### Table of maximum zone-centre phonon frequency without LO shift, electronic permittivity and volume per atom for crystals of space group P-43m

For 14 crystals of space group P-43m I calculated the maximum zone-centre phonon frequency without LO shift, electronic permittivity and volume per atom with PBE, running the calculations in VASP. The results are in the table that follows.

| crystal | max. phonon at Γ, no LO shift (cm⁻¹) | electronic relative permittivity | volume per atom (Å³) |
|---|---|---|---|
| SiC7 | 1211.3 | 6.509 | 6.920 |
| InB3N4 | 977.8 | 5.636 | 8.164 |
| Hf3TiO8 | 719.9 | 5.460 | 10.856 |
| Hf3SnO8 | 695.0 | 5.105 | 11.222 |
| Ga3AlN4 | 675.4 | 5.603 | 11.478 |
| Al3InN4 | 663.9 | 5.354 | 11.836 |
| Sc3BePS4 | 629.2 | 9.989 | 19.702 |
| VCu3S4 | 436.9 | 7.055 | 20.073 |
| TaCu3S4 | 408.7 | 5.963 | 21.432 |
| K4SnS4 | 315.3 | 3.571 | 31.637 |
| Y2Mg3As4 | 302.5 | 8.165 | 29.353 |
| Mg4Te3Se | 282.4 | 5.340 | 32.417 |
| Rb4SeS4 | 267.1 | 4.122 | 35.306 |
| TaCu3Te4 | 216.6 | 8.927 | 27.166 |

Crystals with a larger volume per atom mostly have a lower maximum zone-centre phonon frequency without LO shift. Compare K4SnS4 with TaCu3Te4. Although K4SnS4 has the larger volume per atom, 31.637 Å³ against 27.166 Å³, its maximum zone-centre phonon frequency without LO shift of 315.3 cm⁻¹ is higher than that of TaCu3Te4, 216.6 cm⁻¹.